**Band gaps of crystals that contain indium**

The band gaps shown here for 17 crystals that contain indium were obtained by calculation, with r2SCAN as the method and GPAW as the program. The geometry of each crystal comes from an earlier relaxation with PBEsol. The mean atomic mass is not a calculated result. It follows directly from the formula.

```
crystal             mean atomic mass (u)  band gap (eV)
In3Bi (Fm-3m)                        138            0.0
HfInPd2 (Heusler)                    127            0.0
LiIn2Ir (Heusler)                    107            0.0
In2Ni3Au (P-6m2)                     100            0.0
In2SbP (R3m)                          96            0.0
GaInSbAs (Pmn2_1)                     95            0.0
CaIn2Se4 (I-4)                        84            2.0
Al5InSb6 (P3m1)                       82            1.2
AlGa3In2As6 (Cm)                      76            0.7
GaIn2AsP2 (I-4m2)                     73            0.9
In2Cu2SeS3 (C2)                       66            0.3
Ga4InAs2P3 (P1)                       64            1.6
InB5As6 (Cm)                          52            0.8
YScGaInN4 (P2/m)                      47            0.5
Ga3InO6 (R3)                          42            2.8
Al2InN3 (I-4m2)                       35            2.2
ScAl4Ga2InO12 (P1)                    30            4.1
```

- Averaged over the 4 crystals that contain aluminium, the band gap comes to 2.0 eV. For the remaining crystals the mean is 0.7 eV.
- There is an inverse tendency here: a larger band gap usually comes with a lower mean atomic mass.
- The tendency does not always hold. For CaIn2Se4 the band gap is 2.0 eV, for YScGaInN4 it is 0.5 eV. The mean atomic mass of CaIn2Se4 is 84 u, which is higher than the 47 u of YScGaInN4.